For 15 films with (001) faces that contain nickel we calculated the work function and mean nearest-neighbour distance with PBE, using VASP 6.6.1, and the results are collected in the table below.

```
crystal	crystal structure	film	work function (eV)	mean nearest-neighbour distance (Å)
Zr2NiPt(001)	–	8 Å, Pt at the surface	4.19	2.68
Ni3Bi4(001)	C2/m	16.6 Å	4.11	2.68
Al2Ni(001)	Immm	4.0 Å	4.14	2.61
NiPd2IrGe2(001)	P-4m2	6.4 Å	4.62	2.57
MnNi2Mo(001)	–	11 Å, Mn at the surface	3.90	2.53
AlNi2Ru2(001)	–	7 Å, Ni at the surface	4.88	2.53
VNi2(001)	Immm	11.4 Å	4.84	2.51
Ni3Pd2(001)	C2/m	10.9 Å	4.84	2.49
FeNi(001)	P2/m	22.6 Å	4.85	2.49
Fe2Ni3(001)	Immm	19.0 Å	4.44	2.47
Al2CoNi(001)	Cmcm	8.2 Å	4.80	2.44
Fe4Ni(001)	–	7 Å, Fe at the surface	3.82	2.44
MnFe2CoNi2(001)	P2/m	18.3 Å	4.77	2.44
AlNi(001)	P2_13	6.9 Å	4.41	2.40
NiAs2(001)	Pa-3	11.6 Å	4.71	2.33
```

No consistent trend links the work function to the mean nearest-neighbour distance in these data.